Crystals that contain tellurium, calculated densities of states near the Fermi level

We ran r2SCAN+D3(BJ) calculations in VASP for 15 crystals that contain tellurium. The table shows the resulting densities of states near the Fermi level. The crystal structures were relaxed beforehand with PBE+D3(BJ). The mean atomic mass follows directly from each formula.

| crystal | structure | DOS within 0.2 eV of the Fermi level (states/eV per atom) | mean atomic mass (u) |
|---|---|---|---|
| GaSbTeSe2 | Cm | 0.13 | 95.41 |
| Al4Te3Se3 | P2/m | 0.15 | 72.76 |
| Al2TeSe2 | R3m | 0.19 | 67.90 |
| Sn2TeSeS2 | P3m1 | 0.22 | 84.69 |
| In2Sb2Te5Se | Cm | 0.23 | 119.01 |
| BPTe4 | I222 | 0.23 | 92.03 |
| Zn2Si2Te3Se3 | Cm | 0.25 | 80.66 |
| Ga2TeSe2 | R3m | 0.26 | 85.00 |
| As2Te | P4/nmm | 0.29 | 92.48 |
| Ga4Te3Se3 | P2/m | 0.30 | 89.86 |
| Sb2Te3 | C2/c | 0.35 | 125.26 |
| Sb2Te | P4/nmm | 0.45 | 123.71 |
| La2TeI2 | R-3m | 0.46 | 131.84 |
| Bi2Te | P4/nmm | 0.55 | 181.85 |
| Mg2BiTe2 | P6_3/mmc | 0.80 | 102.56 |

The mean atomic mass tends to follow the density of states near the Fermi level. Higher values of one mostly come with higher values of the other. The tendency does not hold for Zn2Si2Te3Se3 compared with GaSbTeSe2. Zn2Si2Te3Se3 has the higher density of states near the Fermi level, 0.25 states/eV per atom against 0.13 states/eV per atom. Its mean atomic mass of 80.66 u is still lower than the 95.41 u of GaSbTeSe2. Ga4Te3Se3 and In2Sb2Te5Se are another exception. Ga4Te3Se3 has the higher density of states near the Fermi level, with 0.30 states/eV per atom against 0.23 states/eV per atom. Yet its mean atomic mass is lower, with 89.86 u against 119.01 u. The density of states near the Fermi level ranges from 0.13 states/eV per atom for GaSbTeSe2 to 0.80 states/eV per atom for Mg2BiTe2. The 8 crystals that contain selenium have a mean density of states near the Fermi level of 0.22 states/eV per atom. The others average 0.45 states/eV per atom. In the series As2Te 0.29 states/eV per atom, Sb2Te 0.45 states/eV per atom, Bi2Te 0.55 states/eV per atom, each heavier element gives a larger value of density of states near the Fermi level.